## Computed mean nearest-neighbour distance and density for crystals of space group P4/mmm that contain selenium

The mean nearest-neighbour distance and density of 10 crystals of space group P4/mmm that contain selenium were computed at the LDA level with CP2K 2026.2. The table below gives the results. The mean atomic mass column followed directly from each formula and was not calculated.

```
crystal,mean nearest-neighbour distance (Å),density (g/cm³),mean atomic mass (u)
MgZnSe2,2.670,5.4,62
MgSnTeSe,2.940,5.6,87
CaSn3Se2S2,2.893,5.3,77
Mg4Bi2Se,2.870,5.1,85
Mg2SeS,2.654,3.5,40
Mg4Sb2Se,2.819,3.8,60
Sn2SeS,2.897,6.0,87
Mg4As2Se,2.673,3.5,47
Mg2Ge2Te3Se,2.828,5.6,82
Mg4P2Se,2.623,2.7,34
```

Where the mean atomic mass was higher, the mean nearest-neighbour distance was usually larger too. MgZnSe2 and Mg4Sb2Se went against this tendency. MgZnSe2 had the higher mean atomic mass (62 u against 60 u), yet its mean nearest-neighbour distance (2.670 Å) was smaller than that of Mg4Sb2Se (2.819 Å). LDA usually gives volumes slightly smaller than measured, and so densities slightly too high.